For 17 crystals that contain titanium, the table lists minimum direct gaps. These are calculated values, obtained with r2SCAN in Quantum ESPRESSO. These calculations start from structures relaxed earlier with PBE. Just to be clear, the mean atomic masses are not computed results but are simply derived from the formulae.

```json
[
  {"crystal": "Rb3TiF7", "structure": "P4/mbm", "minimum direct gap (eV)": 3.73, "mean atomic mass (u)": 40},
  {"crystal": "BaTiO3", "structure": "R3m", "minimum direct gap (eV)": 3.54, "mean atomic mass (u)": 47},
  {"crystal": "BaTiO3", "structure": "Amm2", "minimum direct gap (eV)": 3.42, "mean atomic mass (u)": 47},
  {"crystal": "Ba4ZrHf2TiO12", "structure": "I4mm", "minimum direct gap (eV)": 3.18, "mean atomic mass (u)": 62},
  {"crystal": "Sr2ZrTiO6", "structure": "I4/m", "minimum direct gap (eV)": 3.17, "mean atomic mass (u)": 41},
  {"crystal": "KLaTi2O6", "structure": "Amm2", "minimum direct gap (eV)": 3.03, "mean atomic mass (u)": 37},
  {"crystal": "ZrTiO4", "structure": "I-4m2", "minimum direct gap (eV)": 3.03, "mean atomic mass (u)": 34},
  {"crystal": "NaLaTi2O6", "structure": "Amm2", "minimum direct gap (eV)": 3.02, "mean atomic mass (u)": 35},
  {"crystal": "Ba3HfTi2O9", "structure": "Pmm2", "minimum direct gap (eV)": 2.98, "mean atomic mass (u)": 55},
  {"crystal": "SrTiO3", "structure": "P4mm", "minimum direct gap (eV)": 2.92, "mean atomic mass (u)": 37},
  {"crystal": "BaTiO3", "structure": "P4mm", "minimum direct gap (eV)": 2.87, "mean atomic mass (u)": 47},
  {"crystal": "Ba2ZrTiO6", "structure": "Fm-3m", "minimum direct gap (eV)": 2.83, "mean atomic mass (u)": 51},
  {"crystal": "Sr2ZrTiO6", "structure": "P4mm", "minimum direct gap (eV)": 2.81, "mean atomic mass (u)": 41},
  {"crystal": "TiSi3O8", "structure": "Cmmm", "minimum direct gap (eV)": 2.65, "mean atomic mass (u)": 22},
  {"crystal": "Sr2ZrTiO6", "structure": "P4/mmm", "minimum direct gap (eV)": 2.63, "mean atomic mass (u)": 41},
  {"crystal": "TiPtSi", "structure": "half-Heusler", "minimum direct gap (eV)": 2.10, "mean atomic mass (u)": 90},
  {"crystal": "ZrTiS4", "structure": "P4/nbm", "minimum direct gap (eV)": 0.58, "mean atomic mass (u)": 45}
]
```

The minimum direct gap is largest for Rb3TiF7, at 3.73 eV, and smallest for ZrTiS4, at 0.58 eV. As far as this table goes, knowing the mean atomic mass of a crystal tells you little about its minimum direct gap. If you take the 14 crystals that contain oxygen, their mean minimum direct gap comes to 3.01 eV, against 2.14 eV for the remainder.